The 10 crystals of space group I4_1/amd in this table are compared by mean nearest-neighbour distance and density. The calculations used SevenNet-0 and were run in SevenNet. Unlike the calculated properties, the mean atomic mass requires nothing beyond the formula.

```
crystal	mean atomic mass (u)	mean nearest-neighbour distance (Å)	density (g/cm³)
NbBO4	28	1.58	5.03
SnSiO4	35	1.72	5.27
TiS2	37	2.38	3.14
CaWO4	48	1.91	5.03
NaTmO2	56	2.26	6.99
ZnHgF4	57	2.26	7.47
FeNi	57	2.51	8.40
Si2Sn	58	2.46	3.91
TiSe2	69	2.54	4.96
Sn	119	3.09	6.84
```

Sn has the largest mean nearest-neighbour distance in the table (3.09 Å). The smallest mean nearest-neighbour distance is found for NbBO4 (1.58 Å). Crystals with a larger mean nearest-neighbour distance tend to have a higher mean atomic mass. The tendency does not hold for TiS2 and NaTmO2. The mean nearest-neighbour distance of TiS2, 2.38 Å, is larger than that of NaTmO2, 2.26 Å, but its mean atomic mass, 37 u, is lower than the 56 u of NaTmO2.